**Table of band gap and density for crystals that contain fluorine**

For 8 crystals that contain fluorine, band gap and density were calculated with r2SCAN in VASP and are tabulated below.

\begin{tabular}{lrrr}
\hline
crystal & structure & band gap (eV) & density (g/cm³) \\
\hline
TaClF3 & cubic perovskite & 0.00 & 6.84 \\
CaFeAsF & P4/nmm & 0.00 & 5.10 \\
TlSbF8 & Amm2 & 1.86 & 5.78 \\
BiOF & R-3m & 3.47 & 8.74 \\
Rb2NaInF6 & Fm-3m & 6.43 & 4.34 \\
KNaF2 & R-3m & 7.00 & 2.74 \\
CaMg3F8 & Pm-3m & 7.17 & 3.40 \\
CaF2 & rutile & 7.55 & 2.71 \\
\hline
\end{tabular}

Crystals whose band gap is larger tend to have a lower density. Compared with CaFeAsF, BiOF has a larger band gap (3.47 eV, 0.00 eV) and still a higher density (8.74 g/cm³, 5.10 g/cm³). For the 3 entries that contain calcium, the mean density comes to 3.74 g/cm³, compared with 5.69 g/cm³ for the rest. BiOF shows the highest density here (8.74 g/cm³), while CaF2 shows the lowest (2.71 g/cm³).